**Comparing surface energy and mean nearest-neighbour distance across films with (100) faces**

We used UPET with PET-OMat-S to calculate the surface energy and mean nearest-neighbour distance of 13 films with (100) faces. The table shows what came out.

| crystal | crystal structure | film | surface energy (J/m²) | mean nearest-neighbour distance (Å) |
|---|---|---|---|---|
| ZrO2(100) | Pca2_1 | 10.5 Å | 1.110 | 2.016 |
| SiC(100) | Ama2 | 4.3 Å | 0.487 | 1.741 |
| ZrHfO4(100) | P2_1 | 10.1 Å | 1.661 | 2.065 |
| W2Mo3(100) | C2/m | 12.8 Å | 2.977 | 2.641 |
| FeNi(100) | C2 | 4.0 Å | 2.006 | 2.433 |
| ZrTiCoSi2(100) | I-4m2 | 3.8 Å | 1.722 | 2.430 |
| Si2GeC(100) | Pmn2_1 | 8.4 Å | 0.602 | 2.005 |
| Ni3Cu4(100) | C2/m | 4.1 Å | 1.921 | 2.438 |
| Ti8CN3(100) | Cmmm | 3.5 Å | 2.251 | 2.045 |
| TiSi2(100) | Cmcm | 7.0 Å | 1.928 | 2.477 |
| Ni2Si(100) | Pnma | 7.4 Å | 1.827 | 2.316 |
| Si3Pb2C5(100) | C2 | 3.7 Å | 1.219 | 1.857 |
| NiCu6(100) | C2/m | 12.6 Å | 1.654 | 2.496 |

Most of the time, the crystals whose mean nearest-neighbour distance is larger are also the ones whose surface energy is higher. One case that goes against this is NiCu6(100) compared with Ti8CN3(100). With a mean nearest-neighbour distance of 2.496 Å against 2.045 Å, NiCu6(100) has the larger mean nearest-neighbour distance, but its surface energy of 1.654 J/m² is lower than the 2.251 J/m² of Ti8CN3(100).

If we only looked at the mean nearest-neighbour distance, ZrO2(100) and Ti8CN3(100) would seem alike (2.016 Å and 2.045 Å), but the surface energy separates them clearly (1.110 J/m² against 2.251 J/m²). Looking at the mean nearest-neighbour distance, the two ends are W2Mo3(100) (2.641 Å) and SiC(100) (1.741 Å).